Here we compare 10 single layers. We calculate their band gap, energy above the bulk and work function with PBE+D3(BJ), using VASP.

| crystal | band gap (eV) | energy above the bulk (J/m²) | work function (eV) |
|---|---|---|---|
| B2TeS2 | 0.000 | 0.45 | 3.610 |
| NbWMoS6 | 0.000 | 0.60 | 5.808 |
| VPt2Se6 | 0.000 | 0.67 | 5.162 |
| TaW3S8 | 0.000 | 0.59 | 5.653 |
| ScNbS4 | 0.000 | 0.48 | 6.068 |
| NbSnS4 | 0.000 | 0.42 | 5.646 |
| TaNbS2O2 | 0.000 | 0.46 | 6.066 |
| HfVTe4 | 0.000 | 0.59 | 4.798 |
| WTe2 | 0.000 | 0.57 | 4.343 |
| TaWTe4 | 0.000 | 0.67 | 4.854 |

Here the energy above the bulk gives no clear guide to the work function. On average, the energy above the bulk is 0.50 J/m² for the 6 crystals that contain sulfur and 0.62 J/m² for the others.